Table of ionisation energy, minimum direct gap and electron affinity for films with (110) faces

Listed here are 11 films with (110) faces with their ionisation energy, minimum direct gap and electron affinity. The values were calculated with WC, using SIESTA 5.4.2. All structures used here had first been relaxed with PBE.

| crystal | crystal structure | film | ionisation energy (eV) | minimum direct gap (eV) | electron affinity (eV) |
|---|---|---|---|---|---|
| HfTiNi2Sn2(110) | Pmn2_1 | 3.8 Å | 4.15 | 0.2 | 4.0 |
| CaMgGe(110) | half-Heusler | 4.8 Å | 2.81 | 1.0 | 2.0 |
| SiGe(110) | zinc blende | 9.9 Å, H-capped | 4.50 | 1.1 | 3.4 |
| PbSe(110) | rock salt | 8.8 Å | 4.62 | 1.2 | 3.5 |
| HfSnS4(110) | I4_1/a | 4.4 Å | 5.81 | 1.2 | 4.6 |
| AlP(110) | zinc blende | 13.6 Å | 5.51 | 1.3 | 4.6 |
| SiSe2(110) | I-42d | 6.3 Å | 6.07 | 1.9 | 4.2 |
| SnC(110) | zinc blende | 9.0 Å, H-capped | 4.48 | 1.9 | 2.7 |
| Y2Si2SeO6(110) | – | 11 Å, Se at the surface | 6.40 | 4.1 | 2.5 |
| Y2Si2O7(110) | – | 11 Å, O at the surface | 6.21 | 4.3 | 1.9 |
| Y2Si2SO6(110) | – | 11 Å, S at the surface | 6.49 | 4.4 | 2.3 |

At one end of the range stands Y2Si2SO6(110), with an ionisation energy of 6.49 eV. At the other stands CaMgGe(110), with 2.81 eV. A larger minimum direct gap generally goes with a higher ionisation energy in this table, with some exceptions. One exception is SnC(110): its minimum direct gap of 1.9 eV is larger than the 1.2 eV of HfSnS4(110), but its ionisation energy, 4.48 eV, is lower than that of HfSnS4(110), 5.81 eV. Averaged over the 3 crystals that contain oxygen, the ionisation energy is 6.37 eV. The remaining crystals average 4.74 eV.